## The maximum atomic spin moment and mean nearest-neighbour distance of crystals that contain silicon

Calculations with PBEsol in Quantum ESPRESSO have given us the maximum atomic spin moment and mean nearest-neighbour distance of 12 crystals that contain silicon, which are set out in the table below. The mean atomic mass depends only on the formula, so it is not an outcome of the calculations.

```
crystal                max. spin moment of an atom (μB)  mean atomic mass (u)  mean nearest-neighbour distance (Å)
TiNi4SiO8 (F-43m)                                  1.52                  31.3                               1.8242
TiZn2Ni2SiO8 (Imm2)                                1.52                  32.3                               1.8285
TiZn3NiSiO8 (R3m)                                  1.52                  32.8                               1.8307
CrMoSi2 (P2_1)                                     1.02                  51.0                               2.3766
Mn2Ni4AuSi (R-3m)                                  3.20                  71.2                               2.3798
TaMnSi (P-62m)                                     0.64                  88.0                               2.4322
Hf2CoNiSi2 (R3m)                                   0.29                  88.5                               2.4678
Ta2VRu3Si3 (Amm2)                                  0.28                  88.9                               2.4712
VPtSi (Pnma)                                       0.75                  91.4                               2.3907
MnPtSi (half-Heusler)                              3.08                  92.7                               2.4847
MnAuSi (half-Heusler)                              3.74                  93.3                               2.5612
Co2PdPt3Si3 (Amm2)                                 1.09                  99.3                               2.3757
```

Within this set, the maximum atomic spin moment does not follow the mean nearest-neighbour distance in any recognisable way. Although the mean nearest-neighbour distance of Hf2CoNiSi2 (2.4678 Å) is very close to that of MnPtSi (2.4847 Å), the two differ clearly in maximum atomic spin moment, with 0.29 μB against 3.08 μB.